Results for crystals of four elements: band gap, volume per atom and density

Calculations with r2SCAN in VASP 6.6.1 gave the band gap, volume per atom and density shown below for 7 crystals of four elements. No calculation is needed for the mean atomic mass, which follows from the formula.

```
crystal	structure	band gap (eV)	volume per atom (Å³)	mean atomic mass (u)	density (g/cm³)
SrTi2B2O7	R32	0.4	15.85	26.41	2.77
Ge4SnTe2Se3	I4mm	0.4	25.89	90.13	5.78
Hg2GeSnP4	I-4	0.2	23.90	89.55	6.22
Zr10AlGaSi6	P-31m	0.0	18.52	65.41	5.86
Ba2AlOsSe6	Fm-3m	0.0	25.19	96.57	6.37
Co3PdPt2O6	C2/m	0.0	10.27	64.11	10.37
InCuSnO4	Imma	0.0	12.80	51.58	6.69
```

The volume per atom ranges from 10.27 Å³ for Co3PdPt2O6 to 25.89 Å³ for Ge4SnTe2Se3. As a rule, the mean atomic mass is higher for the crystals whose volume per atom is larger. One exception is SrTi2B2O7 against Co3PdPt2O6: SrTi2B2O7 has the larger volume per atom (15.85 Å³ against 10.27 Å³), yet its mean atomic mass is lower (26.41 u against 64.11 u).